Calculated values of electron affinity, mean nearest-neighbour distance, ionisation energy and minimum direct gap are given for 6 films with (10-10) faces. All calculations were carried out in SIESTA at the PW91 level.

```
crystal         crystal structure                     film  electron affinity (eV)  mean nearest-neighbour distance (Å)  ionisation energy (eV)  minimum direct gap (eV)
BaNaP(10-10)                P-62m                   20.4 Å                     0.9                               3.0929                     1.7                    0.799
Zn3TeS2(10-10)                  –  10 Å, Te at the surface                     3.3                               2.3819                     4.2                    0.887
ZnO(10-10)               wurtzite                    5.7 Å                     4.5                               1.9091                     6.1                    1.541
ZnS(10-10)                      –   10 Å, S at the surface                     3.6                               2.3023                     6.1                    2.488
KAgBr2(10-10)               P-3m1                    7.3 Å                     3.0                               2.9659                     5.5                    2.614
Rb2SnF6(10-10)              P-3m1                   10.7 Å                     2.4                               2.2251                     7.3                    4.909
```

The minimum direct gaps range from 0.799 eV for BaNaP(10-10) to 4.909 eV for Rb2SnF6(10-10). In general, the minimum direct gap is larger where the ionisation energy is higher. This does not hold for ZnO(10-10) compared with KAgBr2(10-10). With a higher ionisation energy, 6.1 eV versus 5.5 eV, ZnO(10-10) nonetheless has a smaller minimum direct gap, 1.541 eV versus 2.614 eV.